Crystals of four elements compared by maximum zone-centre phonon frequency without LO shift and minimum direct gap

We calculate the maximum zone-centre phonon frequency without LO shift and minimum direct gap of 8 crystals of four elements with PBE in GPAW and collect the values in the table below.

```
crystal	max. phonon at Γ, no LO shift (cm⁻¹)	minimum direct gap (eV)
LiGaAsI (R3m)	359	0.71
MgPbTeSe (R3m)	193	0.93
Cs2LiInBr6 (Fm-3m)	181	1.56
Ca6BiPCl6 (P4/mmm)	314	1.72
MgZnBeTe3 (P3m1)	458	1.74
K3NaCr2O8 (P-3m1)	948	2.92
La2LuYO6 (P3m1)	548	4.23
Cs2NaLaF6 (Fm-3m)	435	6.69
```

Of all entries, Cs2NaLaF6 reaches the largest minimum direct gap (6.69 eV), while LiGaAsI stays at the smallest (0.71 eV). A larger minimum direct gap tends to go with a higher maximum zone-centre phonon frequency without LO shift. Cs2LiInBr6 and LiGaAsI go against this tendency: Cs2LiInBr6 has the larger minimum direct gap (1.56 eV against 0.71 eV), yet its maximum zone-centre phonon frequency without LO shift is lower (181 cm⁻¹ against 359 cm⁻¹). Cs2NaLaF6 and K3NaCr2O8 form one more exception. Cs2NaLaF6 has the larger minimum direct gap, 6.69 eV against 2.92 eV, but the maximum zone-centre phonon frequency without LO shift of Cs2NaLaF6, at 435 cm⁻¹, is lower than the 948 cm⁻¹ we find for K3NaCr2O8.